**Calculated volume per atom and formation energy of crystals of space group P3m1**

The values below are calculated with PBE in Quantum ESPRESSO 7.5 and cover the volume per atom and formation energy of 11 crystals of space group P3m1. The mean atomic mass follows from the formula alone and is not a result of the calculations.

| crystal | volume per atom (Å³) | mean atomic mass (u) | formation energy (eV/atom) |
|---|---|---|---|
| CdHgSbCl | 35.9 | 117.55 | −0.2501 |
| GaIn5Sb6 | 35.3 | 114.53 | −0.1071 |
| Cd5HgTe4Se2 | 34.3 | 119.25 | −0.4351 |
| AlGa2SbAs2 | 25.7 | 73.01 | −0.2895 |
| Ga2AsP | 22.2 | 61.34 | −0.3675 |
| Ga6AsP5 | 21.4 | 54.01 | −0.3989 |
| GaIn5N6 | 15.4 | 60.66 | 0.0300 |
| TiNbN2 | 12.7 | 42.20 | −1.0530 |
| ZnCoO2 | 12.1 | 39.08 | −0.9903 |
| VWSi2C4 | 11.4 | 42.37 | 0.1820 |
| W3Mo5N8 | 10.2 | 71.46 | −0.3485 |

The largest volume per atom belongs to CdHgSbCl, with 35.9 Å³. At the other end, the volume per atom of W3Mo5N8 is smallest, with 10.2 Å³. The data show a broad trend in which the mean atomic mass is higher where the volume per atom is larger. The tendency does not hold for Ga6AsP5 and W3Mo5N8. With a volume per atom of 21.4 Å³, Ga6AsP5 exceeds W3Mo5N8 (10.2 Å³) in this respect, but its mean atomic mass of 54.01 u is lower than that of W3Mo5N8, which is 71.46 u. Crystals that contain antimony, 3 in number, reach a mean volume per atom of 32.3 Å³, while the others reach 17.5 Å³.